Listed below are 6 crystals that contain calcium together with their density, mean nearest-neighbour distance and effective electron mass. The values come from r2SCAN calculations performed in VASP. The mean atomic mass is not a calculated result but follows directly from the chemical formula.

| crystal | structure | mean atomic mass (u) | density (g/cm³) | mean nearest-neighbour distance (Å) | electron mass (mₑ) |
|---|---|---|---|---|---|
| CaSn2O5 | C2/c | 44.7 | 5.27 | 2.010 | 0.32 |
| BaCaPdO3 | C2/c | 55.3 | 5.92 | 2.173 | 0.45 |
| KCaI3 | P4/mbm | 92.0 | 3.48 | 3.230 | 0.52 |
| Ca2PF | P-3m1 | 32.5 | 2.40 | 2.796 | 0.28 |
| CaSiAs2 | I-42d | 54.5 | 3.74 | 2.496 | 0.46 |
| SrCaSn2O6 | Pmma | 46.1 | 5.90 | 2.128 | 0.36 |

The effective electron masses range from 0.28 mₑ for Ca2PF to 0.52 mₑ for KCaI3. There is a general tendency for the effective electron mass to increase along with the mean atomic mass, with some departures from it. BaCaPdO3 and CaSiAs2 run counter to this tendency. BaCaPdO3 has the higher mean atomic mass of the two, 55.3 u against 54.5 u, but a smaller effective electron mass, 0.45 mₑ against 0.46 mₑ.